**Table of volume per atom, Debye temperature and elastic constant C11 for crystals that contain caesium**

This table covers 7 crystals that contain caesium. Listed are volume per atom, Debye temperature and elastic constant C11, calculated at the LDA level with VASP.

| crystal | structure | volume per atom (Å³) | elastic Debye temperature (K) | C11 (GPa) |
|---|---|---|---|---|
| CsKCdSe2 | P-4m2 | 32.805 | 150.17 | 41.5 |
| CsBa2PBr2 | P-6m2 | 36.655 | 169.21 | 41.8 |
| CsPbBr2Cl | P4/mmm | 37.101 | 142.95 | 64.0 |
| Cs2NaAlF6 | Fm-3m | 14.704 | 302.94 | 75.9 |
| Cs2NaFeF6 | Fm-3m | 15.248 | 309.92 | 85.4 |
| Cs2NaScF6 | Fm-3m | 15.832 | 314.21 | 85.6 |
| Cs2NaBiF6 | Fm-3m | 17.780 | 251.99 | 86.8 |

In most pairs of crystals, the one with the higher elastic constant C11 also has the higher Debye temperature. Cs2NaBiF6 and Cs2NaFeF6 do not fit this pattern. Elastic constant C11 is higher for Cs2NaBiF6 (86.8 GPa against 85.4 GPa), while its Debye temperature is lower (251.99 K against 309.92 K). Elastic constant C11 is highest for Cs2NaBiF6 (86.8 GPa) and lowest for CsKCdSe2 (41.5 GPa).